Ionisation energy, electron affinity and minimum direct gap for films that contain gallium

Here is what I got for 20 films that contain gallium. The table lists their ionisation energy, electron affinity and minimum direct gap, all calculated with LDA in CP2K. All geometries had been relaxed with PBEsol before I ran these calculations.

<table>
<tr><th>crystal</th><th>crystal structure</th><th>film</th><th>ionisation energy (eV)</th><th>electron affinity (eV)</th><th>minimum direct gap (eV)</th></tr>
<tr><td>GaInTeS(100)</td><td>Pmn2_1</td><td>4.1 Å</td><td>5.48</td><td>5.003</td><td>0.8</td></tr>
<tr><td>GaCuSeS(010)</td><td>Cc</td><td>3.8 Å</td><td>5.79</td><td>3.842</td><td>2.0</td></tr>
<tr><td>GaInSe2(100)</td><td>Pmn2_1</td><td>4.0 Å</td><td>5.52</td><td>4.657</td><td>1.1</td></tr>
<tr><td>AlGaO3(0001)</td><td>R-3</td><td>4.4 Å</td><td>6.31</td><td>3.482</td><td>2.8</td></tr>
<tr><td>Ga5SbAs2P2(010)</td><td>Cm</td><td>4.0 Å</td><td>5.34</td><td>3.840</td><td>1.6</td></tr>
<tr><td>Ga2HgSe2(010)</td><td>–</td><td>9 Å, Se at the surface</td><td>5.08</td><td>4.364</td><td>0.7</td></tr>
<tr><td>Ga2InSbAs2(11-20)</td><td>P3m1</td><td>4.2 Å</td><td>5.14</td><td>3.857</td><td>1.5</td></tr>
<tr><td>ScGaO3(100)</td><td>C2/m</td><td>6.3 Å</td><td>7.02</td><td>3.456</td><td>3.6</td></tr>
<tr><td>Ga3AlAs4(11-20)</td><td>R3m</td><td>8.0 Å</td><td>5.12</td><td>4.151</td><td>1.4</td></tr>
<tr><td>GaHO2(010)</td><td>Pnma</td><td>4.5 Å</td><td>8.75</td><td>6.105</td><td>2.7</td></tr>
<tr><td>VGaC2(11-20)</td><td>R3m</td><td>9.8 Å</td><td>4.71</td><td>4.176</td><td>0.7</td></tr>
<tr><td>GaBAs2(11-20)</td><td>R3m</td><td>3.7 Å</td><td>5.56</td><td>4.149</td><td>1.4</td></tr>
<tr><td>GaInS3(11-20)</td><td>R3c</td><td>12.7 Å</td><td>6.61</td><td>5.315</td><td>1.3</td></tr>
<tr><td>Al2GaAs3(100)</td><td>I-4m2</td><td>10.0 Å</td><td>5.25</td><td>4.511</td><td>1.2</td></tr>
<tr><td>AlGaInAs3(010)</td><td>Imm2</td><td>6.2 Å</td><td>5.08</td><td>4.884</td><td>0.7</td></tr>
<tr><td>Ga2S3(010)</td><td>Cc</td><td>12.8 Å</td><td>5.87</td><td>4.403</td><td>1.5</td></tr>
<tr><td>Ga5InAs6(010)</td><td>Cm</td><td>12.2 Å</td><td>4.95</td><td>4.148</td><td>0.8</td></tr>
<tr><td>GaAl3N4(010)</td><td>Cm</td><td>7.8 Å</td><td>5.95</td><td>3.475</td><td>2.5</td></tr>
<tr><td>Sc2GaN3(001)</td><td>I4/mmm</td><td>6.6 Å</td><td>3.82</td><td>2.968</td><td>0.9</td></tr>
<tr><td>GaAs(10-10)</td><td>wurtzite</td><td>10.4 Å</td><td>4.96</td><td>4.068</td><td>0.9</td></tr>
</table>

The ionisation energy ranges from 3.82 eV for Sc2GaN3(001) up to 8.75 eV for GaHO2(010). As a rough trend, the entries with a larger minimum direct gap also have a higher ionisation energy. It doesn't hold for every pair. For Ga5SbAs2P2(010) I get a minimum direct gap of 1.6 eV and an ionisation energy of 5.34 eV, for GaInS3(11-20) a minimum direct gap of 1.3 eV and an ionisation energy of 6.61 eV, so Ga5SbAs2P2(010) has the larger minimum direct gap but its ionisation energy is lower. The 3 crystals that contain oxygen have a mean ionisation energy of 7.36 eV, the others one of 5.31 eV.